Calculated lattice parameter a, bulk modulus and maximum zone-centre phonon frequency without LO shift of crystals with the Heusler structure

The table below gathers 7 crystals with the Heusler structure and gives their lattice parameter a, bulk modulus and maximum zone-centre phonon frequency without LO shift, all calculated with vdW-DF-C09 in SIESTA 5.4.2.

```
crystal,a (Å),bulk modulus (GPa),"max. phonon at Γ, no LO shift (cm⁻¹)"
Cs2HgSe,8.32,24.72,99.71
Cs2HgS,8.17,25.64,120.15
LaMgAg2,7.14,67.13,191.42
MgInAg2,6.68,80.39,212.58
MgScAg2,6.66,87.16,255.77
MgCdAg2,6.61,85.94,232.46
MgAlAg2,6.47,91.92,260.13
```

The highest maximum zone-centre phonon frequency without LO shift in the table belongs to MgAlAg2, at 260.13 cm⁻¹, while Cs2HgSe sits at the other end with 99.71 cm⁻¹. In this table, the order of the crystals by bulk modulus is identical to their order by maximum zone-centre phonon frequency without LO shift.